**A data brief on crystals that contain lead: formation energy, band gap and density of states near the Fermi level**

This brief collects calculated values of formation energy, band gap and density of states near the Fermi level for 14 crystals that contain lead. All calculations were done with PBE in Quantum ESPRESSO 7.5.

| crystal | formation energy (eV/atom) | band gap (eV) | DOS within 0.2 eV of the Fermi level (states/eV per atom) |
|---|---|---|---|
| Ge2Pb5C3 (Imm2) | 1.043 | 0.0 | 0.170 |
| SiSn2Pb (R3m) | 0.242 | 0.0 | 0.175 |
| Mn2Al2GaPb (P4mm) | 0.037 | 0.0 | 0.423 |
| Li2PbSbN (P4/mmm) | 0.020 | 0.0 | 0.652 |
| Mg5Pb (R32) | -0.022 | 0.0 | 0.435 |
| AgAuPb4 (I422) | -0.052 | 0.0 | 0.384 |
| Pt6PbSb (P4/mmm) | -0.087 | 0.0 | 0.549 |
| Sc2Pb (P6_3/mmc) | -0.345 | 0.0 | 1.689 |
| LaAlPb (I4_1md) | -0.376 | 0.0 | 0.464 |
| LaAgPbSb (P4/nmm) | -0.501 | 0.0 | 0.604 |
| CuPb2O3 (Immm) | -0.806 | 0.0 | 0.148 |
| Sr2RuPbO6 (I4/m) | -1.737 | 0.0 | 0.181 |
| TiMoPb2O6 (Fm-3m) | -1.908 | 0.0 | 0.389 |
| HfNbPb2O6 (P4/mmm) | -2.234 | 0.0 | 0.388 |

The formation energy is highest for Ge2Pb5C3 and lowest for HfNbPb2O6, with values of 1.043 eV/atom and -2.234 eV/atom. There is no clear connection between the density of states near the Fermi level and the formation energy of these crystals. Of the crystals listed, 4 contain oxygen. Their mean formation energy is -1.671 eV/atom, compared with -0.004 eV/atom for the others.

With PBE, calculated band gaps tend to fall below measured values.